# Crystals of space group Pmmm that contain germanium compared by Fermi velocity, density of states near the Fermi level and lattice parameter a

We calculate the Fermi velocity, density of states near the Fermi level and lattice parameter a of 11 crystals of space group Pmmm that contain germanium. We use PBEsol and run the calculations in VASP. The table below shows the results.

```
crystal   mean Fermi velocity (×10⁵ m/s)  DOS within 0.2 eV of the Fermi level (states/eV per atom)  a (Å)
CoNiSiGe                             4.6                                                       0.58  2.813
V2SiGe                               4.1                                                       0.70  3.261
TiTaGe2                              3.9                                                       0.71  3.351
V2GeSn                               3.5                                                       0.83  3.427
V2GePb                               3.4                                                       0.90  3.442
ZrMoSiGe                             5.5                                                       0.56  3.489
TiVGe2                               3.7                                                       0.72  3.498
Ta2SiGe                              7.9                                                       0.43  3.533
ZrNbSiGe                             5.4                                                       0.56  3.727
ZrTaSiGe                             5.9                                                       0.50  3.731
ZrHfSiGe                             4.2                                                       0.43  3.804
```

The table shows a trend. The density of states near the Fermi level is usually lower in crystals whose Fermi velocity is higher. An exception is ZrMoSiGe against ZrHfSiGe: ZrMoSiGe has the higher Fermi velocity of the two (5.5 ×10⁵ m/s against 4.2 ×10⁵ m/s), yet its density of states near the Fermi level of 0.56 states/eV per atom is higher than that of ZrHfSiGe (0.43 states/eV per atom).